# Computed heat capacity at 300 K, lattice parameter a, bulk modulus and entropy at 298 K of crystals of space group R3

The data set covers 8 crystals of space group R3. For each crystal it gives heat capacity at 300 K, lattice parameter a, bulk modulus and entropy at 298 K, calculated with PET-OMAD-S using UPET.

```
crystal        isobaric heat capacity at 300 K (J/(K·mol of atoms))  a (Å)  bulk modulus (GPa)  entropy at 298 K (J/(K·mol of atoms))
Ba3Al3Si2GeH3                                                  19.0   7.47                  48                                  25.64
BaSr2Al3Si3H3                                                  18.7   7.33                  51                                  23.16
TiCd2SnO6                                                      20.3   5.37                 148                                  22.05
MgZnGe2O6                                                      18.5   4.97                 175                                  16.22
Mg2TiSiO6                                                      17.6   4.92                 181                                  13.34
Mg2SiGeO6                                                      17.2   4.86                 184                                  12.76
AlGa3O6                                                        18.4   4.95                 218                                  15.43
Al3GaO6                                                        17.0   4.83                 231                                  12.07
```

The entropy at 298 K ranges from 12.07 J/(K·mol of atoms) for Al3GaO6 to 25.64 J/(K·mol of atoms) for Ba3Al3Si2GeH3. Every crystal has the same rank in entropy at 298 K as in lattice parameter a.